# Table of degree of spin polarisation near the Fermi level, maximum atomic spin moment and density of states near the Fermi level for crystals that contain iron

For this report I calculated the degree of spin polarisation near the Fermi level, maximum atomic spin moment and density of states near the Fermi level of 11 crystals that contain iron with PBEsol, using SIESTA 5.4.2, and the results are collected in the table. The crystal structures used here had already been relaxed with PBE. I added the mean atomic mass for comparison. It is taken from the formula and is not an output of the calculations.

```
crystal,structure,degree of spin polarisation (%),max. spin moment of an atom (μB),mean atomic mass (u),DOS within 0.2 eV of the Fermi level (states/eV per atom)
HfTiFe2H2,Amm2,14.77,0.36,56.7,0.77
AlFe6AsN2,I-42m,11.72,1.73,46.5,0.64
Mn3FeGe4,R3,48.80,2.03,63.9,0.54
MnFe2Co2,Fmmm,18.46,2.40,56.9,1.38
FeNi,P4mm,50.98,2.69,57.3,0.75
MnFe3Co2,P4/mmm,22.39,2.81,56.7,0.83
Fe4Co3Ni,I4/mmm,69.86,2.82,57.4,1.04
TlFeO3,R-3c,47.39,2.85,61.6,0.48
Fe2Ni3,I4/mmm,68.99,2.88,57.6,1.00
MnGaFePt,F-43m,28.90,3.11,93.9,1.05
Fe2Pd3,I4/mmm,73.54,3.25,86.2,1.00
```

As far as I can see, the mean atomic mass tends to be higher where the maximum atomic spin moment is larger, with some exceptions. For MnFe3Co2 and Mn3FeGe4, the relation is reversed. The maximum atomic spin moment of MnFe3Co2 is larger (2.81 μB against 2.03 μB), but its mean atomic mass is lower (56.7 u against 63.9 u). At the top of the range for maximum atomic spin moment is Fe2Pd3 with 3.25 μB, and at the bottom is HfTiFe2H2 with 0.36 μB.